Calculated change in volume per atom, distance to the site's neighbours and substitution energy of zirconium-doped crystals

We used the unnamed code with PBEsol to calculate the change in volume per atom, distance to the site's neighbours and substitution energy of 14 zirconium-doped crystals. The table shows the values.

| crystal | crystal structure | defect | change in volume (%) | mean distance to neighbours (Å) | substitution energy (eV) |
|---|---|---|---|---|---|
| KNbO3 | Amm2 | Zr-doped, cell of 40 atoms | 1.343 | 2.09 | 0.4 |
| Ti | P6/mmm | Zr-doped, cell of 36 atoms | 1.111 | 2.98 | 0.3 |
| MoP | WC type | Zr-doped, cell of 36 atoms | 1.323 | 2.51 | -0.7 |
| TaCo3 | Cu3Au type | Zr-doped, cell of 32 atoms | 0.739 | 2.58 | 0.4 |
| Au5Sn | R32 | Zr-doped, cell of 24 atoms | -0.386 | 2.90 | -1.5 |
| Ta3Au | Pm-3n | Zr-doped, cell of 32 atoms | 0.606 | 3.04 | -0.4 |
| ZnS | wurtzite | Zr-doped, cell of 36 atoms | 2.193 | 2.49 | 1.2 |
| NbSi2 | P6_422 | Zr-doped, cell of 27 atoms | 1.281 | 2.74 | 0.1 |
| TiTaSi4 | Amm2 | Zr-doped, cell of 30 atoms | 1.767 | 2.71 | 0.0 |
| Nb | I4/mmm | Zr-doped, +1.5% biaxial strain in the (001) plane, cell of 32 atoms | 0.504 | 3.07 | 0.3 |
| Ti3Se4 | P6_3/m | Zr-doped, cell of 28 atoms | 1.678 | 2.65 | -0.2 |
| Ti2Sn | P6_3/mmc | Zr-doped, cell of 36 atoms | 0.861 | 3.04 | -0.3 |
| MoSi2 | P6_222 | Zr-doped, cell of 27 atoms | 2.206 | 2.67 | 0.2 |
| Nb2O5 | C2/c | Zr-doped, cell of 28 atoms | 1.815 | 2.09 | 0.5 |

Crystals with a larger distance to the site's neighbours mostly have a smaller change in volume per atom. For Zr-doped MoSi2 and Zr-doped KNbO3 the order is not as expected. Zr-doped MoSi2 has a larger distance to the site's neighbours (2.67 Å against 2.09 Å) and a larger change in volume per atom (2.206 % against 1.343 %). Zr-doped NbSi2 and Zr-doped TaCo3 are also an exception. Zr-doped NbSi2 has the larger distance to the site's neighbours (2.74 Å against 2.58 Å), yet its change in volume per atom is larger (1.281 % against 0.739 %).